### Calculated density, band gap and effective hole mass for crystals of space group C2 that contain oxygen

For 10 crystals of space group C2 that contain oxygen we calculated the density, band gap and effective hole mass with PBE in the unnamed plane-wave code, and the table collects the results. We didn't compute the mean atomic mass. It is set by the formula of each crystal.

| crystal | density (g/cm³) | band gap (eV) | hole mass (mₑ) | mean atomic mass (u) |
|---|---|---|---|---|
| Si2GeCO8 | 3.006 | 4.508 | 2.8 | 22.40 |
| LuYTa2O8 | 8.440 | 4.131 | 1.8 | 62.81 |
| ScGaSi2O7 | 3.820 | 4.028 | 2.2 | 25.71 |
| LuScTa2O8 | 8.373 | 3.855 | 2.1 | 59.15 |
| MgSi2GeO7 | 3.770 | 3.726 | 2.9 | 24.10 |
| ScInSi2O7 | 4.089 | 3.496 | 2.4 | 29.81 |
| ZrHf2Ti4SnO16 | 6.407 | 2.808 | 2.3 | 42.27 |
| Si3Se2O4 | 3.112 | 2.509 | 1.4 | 34.02 |
| SrAg4SnO4 | 6.373 | 1.638 | 1.7 | 70.18 |
| SrCdAg4O4 | 6.080 | 0.541 | 1.5 | 69.55 |

The effective hole mass is largest for MgSi2GeO7 (2.9 mₑ) and smallest for Si3Se2O4 (1.4 mₑ). The effective hole mass and the mean atomic mass mostly pull in opposite directions here. Where the effective hole mass is larger, the mean atomic mass is usually lower. One pair that breaks the pattern is LuYTa2O8 and Si3Se2O4. The effective hole mass of LuYTa2O8 is 1.8 mₑ and that of Si3Se2O4 is 1.4 mₑ, yet the mean atomic mass of LuYTa2O8, 62.81 u, is higher than the 34.02 u of Si3Se2O4.

Calculations like these do not tell us whether all of these crystals can be made, and some exist only on paper.